Results for films with (001) faces: density of states near the Fermi level and work function

This section reports calculated values of the density of states near the Fermi level and work function for 16 films with (001) faces. All calculations were carried out in VASP 6.6.1 at the RPBE level. The geometries were not optimized with the present method. They had been relaxed with PBE in advance.

```
crystal	crystal structure	film	DOS within 0.2 eV of the Fermi level (states/eV per atom)	work function (eV)
Ag3Ir2(001)	–	10 Å, Ir at the surface	1.04	5.4
Cu2Ag3(001)	–	10 Å, Cu at the surface	0.28	4.1
W(001)	bcc	19.1 Å	0.71	4.0
TiSiGe(001)	C2/c	4.4 Å	0.70	3.7
VW2Si6(001)	Fmmm	20.4 Å	0.46	4.2
Ag(001)	–	10 Å, Ag at the surface	0.26	4.0
Au(001)	–	10 Å, Au at the surface	0.31	4.9
Cu2Au3(001)	–	10 Å, Cu at the surface	0.31	4.0
LaNiBN(001)	P4/nmm	22.4 Å	0.52	2.0
TiSi2(001)	Fddd	10.7 Å	0.58	3.6
Ni3Pt(001)	C2/c	7.3 Å	1.70	4.9
ScSb(001)	rock salt	17.7 Å	0.16	4.2
CoCu2(001)	I4/mmm	22.5 Å	0.85	4.4
PdSe2(001)	Pa-3	12.5 Å	0.45	4.8
RhSi(001)	P2_1/c	7.7 Å	0.39	4.5
VO2(001)	rutile	7.1 Å	0.44	4.7
```

Comparing the columns for work function and density of states near the Fermi level reveals no consistent trend. Among the entries, Ag3Ir2(001) has the largest work function, at 5.4 eV, and LaNiBN(001) has the smallest work function, at 2.0 eV.